### Computed minimum direct gap, formation energy and mean nearest-neighbour distance for a set of crystals of four elements

Calculated values of minimum direct gap, formation energy and mean nearest-neighbour distance are given for 6 crystals of four elements. All calculations were carried out in CP2K at the PBEsol level.

```
crystal     structure  minimum direct gap (eV)  formation energy (eV/atom)  mean nearest-neighbour distance (Å)
ZrHf2TiSe8      I-42m                     0.22                      -1.010                               2.5662
ZnCdSeS          P3m1                     0.44                      -0.624                               2.4530
ScTaPb2O6        Pmm2                     2.49                      -2.477                               2.0696
Ca2ZrTiO6        Pmm2                     2.98                      -3.223                               2.0054
Sr2H3NO6        P-62m                     3.19                      -1.653                               1.3533
BaZr2PbO6        Amm2                     3.73                      -2.972                               2.1863
```

The minimum direct gaps roughly run against the formation energies, with the smaller minimum direct gaps found mostly among the crystals of higher formation energy. Compare ZnCdSeS and ZrHf2TiSe8: the formation energy is higher for ZnCdSeS (-0.624 eV/atom against -1.010 eV/atom), whereas the minimum direct gap of ZnCdSeS is larger (0.44 eV against 0.22 eV). This does not follow the tendency. The formation energies range from -3.223 eV/atom for Ca2ZrTiO6 to -0.624 eV/atom for ZnCdSeS.